### Maximum atomic spin moment and volume per atom of crystals that contain oxygen

The table lists the maximum atomic spin moment and volume per atom of 8 crystals that contain oxygen, calculated with WC in Quantum ESPRESSO.

\begin{tabular}{lrr}
\hline
crystal & max. spin moment of an atom (μB) & volume per atom (Å³) \\
\hline
FeO (rock salt) & 3.41 & 9.59 \\
TaFePb2O6 (P4/mmm) & 3.17 & 12.56 \\
CoO (R-3m) & 2.31 & 8.81 \\
SrRuO3 (cubic perovskite) & 0.77 & 12.02 \\
TaRuPb2O6 (P4/mmm) & 0.58 & 12.74 \\
MgCd3Cu2O6 (P31m) & 0.58 & 13.76 \\
LaRu2BiO6 (R32) & 0.51 & 12.08 \\
CoO (P4\_2/mmc) & 0.38 & 9.23 \\
\hline
\end{tabular}

In this table, the maximum atomic spin moment and the volume per atom show no clear relation. If we average over the 3 crystals that contain ruthenium, we obtain a maximum atomic spin moment of 0.62 μB. The remaining crystals give 1.97 μB. Some of these crystals exist only on paper, and calculations like these cannot show whether all of them can be made.